**Volume per atom and density across crystals of space group P-6m2 that contain carbon**

The table lists the volume per atom and density of 9 crystals of space group P-6m2 that contain carbon. All values were calculated with r2SCAN in VASP 6.6.1.

| crystal | volume per atom (Å³) | density (g/cm³) |
|---|---|---|
| VBC | 7.7 | 5.27 |
| Ta2NbCN2 | 11.1 | 12.32 |
| Ti2MoSiC2 | 11.9 | 5.66 |
| NbCrAlC | 12.8 | 5.96 |
| SiCO4 | 13.3 | 2.17 |
| KCdHCO3 | 13.4 | 3.77 |
| Zr4SeC2S | 16.0 | 6.48 |
| KSrCO3F | 16.1 | 3.03 |
| ZrAlInC | 16.8 | 6.06 |

The density does not follow the volume per atom in any clear way. Mean atomic mass over volume per atom gives the density. Using u and Å³, a factor of 1.6605 turns this into g/cm³. Of all entries, Ta2NbCN2 has the highest density (12.32 g/cm³) and SiCO4 the lowest density (2.17 g/cm³).